# Calculated gap between filled and empty levels and maximum atomic spin moment of point defects in crystals that contain germanium

VASP calculations with PBE provided the gap between filled and empty levels and maximum atomic spin moment of the 8 point defects in crystals that contain germanium in the table.

```
crystal,crystal structure,defect,gap between filled and empty levels (eV),max. spin moment of an atom (μB)
GeSnS2,–,"25% Al, sheet",0.30,0.14
Ge3N4,I-43d,"Ga-doped, cell of 28 atoms",0.00,0.07
SiGeO4,C222_1,6.25% N,1.03,0.56
MgZnGeO4,C2/m,4.17% N,0.43,0.38
GeC7,P-43m,"Ge vacancy, cell of 63 atoms",0.00,0.27
GeSnSe4,I-4,"Ga-doped, +1.5% biaxial strain in the (001) plane, cell of 30 atoms",0.00,0.07
Sc2ZnGeO6,R3,"Zn-on-Sc antisite (site 1 of 2), cell of 40 atoms",0.00,0.11
Si2GeO6,C2,12.5% Al,0.02,0.17
```

Where the maximum atomic spin moment is larger, the gap between filled and empty levels is mostly larger too. The Ge vacancy in GeC7 and GeSnS2 with 25% Al are one exception. The Ge vacancy in GeC7 has the larger maximum atomic spin moment of the two, 0.27 μB compared with 0.14 μB, while its gap between filled and empty levels, 0.00 eV, is smaller than that of GeSnS2 with 25% Al, 0.30 eV.